# Crystals that contain cadmium: effective electron mass and volume per atom

The table lists 15 crystals that contain cadmium with their effective electron mass and volume per atom. I calculated all values with LDA in CP2K.

| crystal | structure | electron mass (mₑ) | volume per atom (Å³) |
|---|---|---|---|
| Mg3CdF8 | Cmmm | 0.54 | 11.75 |
| Al2CdS4 | spinel | 0.45 | 18.88 |
| ZnCd2F6 | Immm | 0.36 | 11.78 |
| CdSiH2O4 | Pm | 0.35 | 7.98 |
| MgZn2CdO4 | C2 | 0.18 | 13.11 |
| Mg2ZnCdSeS3 | Cm | 0.17 | 22.69 |
| Mg3Cd2Se2S3 | R3m | 0.16 | 24.52 |
| CdS | zinc blende | 0.10 | 24.41 |
| MgZnCd2Te4 | Cm | 0.09 | 31.82 |
| ZnCdSeS | P3m1 | 0.08 | 22.88 |
| ZnCd3Te4 | Cm | 0.06 | 31.92 |
| Cd5TeSeS3 | Imm2 | 0.06 | 26.69 |
| Cd6Te5Se | Cm | 0.05 | 32.52 |
| Cd4Te2SeS | P-42m | 0.04 | 29.56 |
| CdSe | zinc blende | 0.04 | 27.54 |

For volume per atom, the range runs from 7.98 Å³ for CdSiH2O4 up to 32.52 Å³ for Cd6Te5Se. Crystals with a larger effective electron mass mostly have a smaller volume per atom, though not in every case. I note an exception in ZnCd3Te4 and CdSe. The effective electron mass is 0.06 mₑ for ZnCd3Te4 and 0.04 mₑ for CdSe, and the volume per atom is 31.92 Å³ and 27.54 Å³, so the volume per atom of ZnCd3Te4 is larger. For the 5 entries that contain tellurium, the mean volume per atom comes to 30.50 Å³. For the others it is 18.55 Å³.